The electron affinity, mean nearest-neighbour distance, ionisation energy and band gap given here for 10 films with (11-20) faces that contain fluorine are calculated values, obtained with PBEsol in Quantum ESPRESSO.

```
crystal,crystal structure,film,electron affinity (eV),mean nearest-neighbour distance (Å),ionisation energy (eV),band gap (eV)
LaSeF(11-20),P6_3/mmc,4.2 Å,4.04,2.523,5.89,1.85
CaHgI2F2(11-20),R-3m,5.9 Å,3.97,2.404,6.13,2.16
YTeF(11-20),R-3m,6.1 Å,3.45,2.551,4.52,1.07
LaAgF4(11-20),R-3m,4.1 Å,3.04,2.205,6.75,3.71
Sc3C2F(11-20),P-3m1,8.3 Å,2.99,2.157,3.33,0.34
BaSrI2F2(11-20),R-3m,8.5 Å,2.36,2.821,5.65,3.30
K3Ca3C3S2O7F3(11-20),–,"8 Å, S at the surface",2.11,1.804,5.54,3.44
KCaCO3F(11-20),–,"8 Å, O at the surface",1.78,1.764,5.76,3.98
LaOF(11-20),R-3m,4.0 Å,1.29,2.278,5.01,3.72
KYF4(11-20),R-3m,4.0 Å,1.20,2.207,7.86,6.67
```

The electron affinity ranges from 1.20 eV for KYF4(11-20) to 4.04 eV for LaSeF(11-20). In most cases, the band gap is smaller where the electron affinity is larger. The tendency is not followed by CaHgI2F2(11-20) and Sc3C2F(11-20). Although the electron affinity of CaHgI2F2(11-20) is larger (3.97 eV against 2.99 eV), its band gap is larger than that of Sc3C2F(11-20) (2.16 eV against 0.34 eV). Nearly equal electron affinity (3.04 eV for LaAgF4(11-20), 2.99 eV for Sc3C2F(11-20)) does not imply similar band gap here, as the values of 3.71 eV and 0.34 eV show. The 3 crystals that contain potassium have a mean electron affinity of 1.70 eV, against 3.02 eV for the remaining ones.